**Calculated Fermi velocity, density and maximum zone-centre phonon frequency without LO shift of crystals of space group P4/mmm that contain copper**

The table lists the Fermi velocity, density and maximum zone-centre phonon frequency without LO shift of 10 crystals of space group P4/mmm that contain copper, all calculated with PBE in VASP.

\begin{tabular}{lrrr}
\hline
crystal & mean Fermi velocity (×10⁵ m/s) & density (g/cm³) & max. phonon at Γ, no LO shift (cm⁻¹) \\
\hline
InCu & 11.16 & 8.296 & 134 \\
InCuAu2 & 11.45 & 13.547 & 147 \\
CuAgAu2 & 10.67 & 14.305 & 182 \\
La2AlCu & 3.21 & 5.880 & 213 \\
CuIr & 3.33 & 15.809 & 238 \\
Ti2CoCu & 2.31 & 6.519 & 275 \\
Al3Cu & 11.11 & 3.978 & 283 \\
TiAlCu2 & 3.27 & 5.956 & 321 \\
LiCuF2 & 2.02 & 4.055 & 404 \\
CaCuO2 & 6.56 & 4.654 & 568 \\
\hline
\end{tabular}

Of all entries, CuIr shows the highest density and Al3Cu the lowest, with 15.809 g/cm³ and 3.978 g/cm³ respectively. In general, a higher density goes with a lower maximum zone-centre phonon frequency without LO shift in this table. An exception is CuIr against InCu: CuIr has the higher density of the two (15.809 g/cm³ against 8.296 g/cm³), yet its maximum zone-centre phonon frequency without LO shift of 238 cm⁻¹ is higher than that of InCu (134 cm⁻¹). Of the entries, 3 contain aluminium, and their mean density is 5.271 g/cm³, compared with 9.598 g/cm³ for the remaining crystals.